This data set lists the minimum direct gap and electron affinity of 11 films with (001) faces, all calculated with HSE06@PBE in GPAW. Structural relaxation was done beforehand with r2SCAN, and the values here were calculated on those structures.

| crystal | crystal structure | film | minimum direct gap (eV) | electron affinity (eV) |
|---|---|---|---|---|
| MgF2(001) | Pa-3 | 9.9 Å | 7.9 | 2.129 |
| NaH(001) | rock salt | 21.5 Å | 4.6 | 0.822 |
| SiGeO4(001) | P2_1/c | 4.7 Å | 6.3 | 3.156 |
| MgSe(001) | rock salt | 8.2 Å | 3.2 | 3.168 |
| HfO2(001) | Pbca | 10.1 Å | 5.2 | 3.282 |
| GeO2(001) | P4_12_12 | 14.4 Å | 4.1 | 5.278 |
| MgO(001) | rock salt | 10.5 Å | 5.2 | 1.299 |
| YN(001) | rock salt | 12.3 Å | 1.4 | 2.575 |
| BaO(001) | rock salt | 8.2 Å | 3.3 | 0.996 |
| ZnS(001) | P4_2/mnm | 11.4 Å | 3.6 | 3.290 |
| CaI2(001) | Pnnm | 6.8 Å | 4.5 | 2.009 |

GeO2(001) has the largest electron affinity in this set, 5.278 eV, while NaH(001) has the smallest, 0.822 eV. Knowing the electron affinity of a crystal in this set does not tell you much about its minimum direct gap. The electron affinity hardly separates SiGeO4(001) (3.156 eV) from MgSe(001) (3.168 eV), whereas the minimum direct gap does: 6.3 eV for SiGeO4(001) and 3.2 eV for MgSe(001).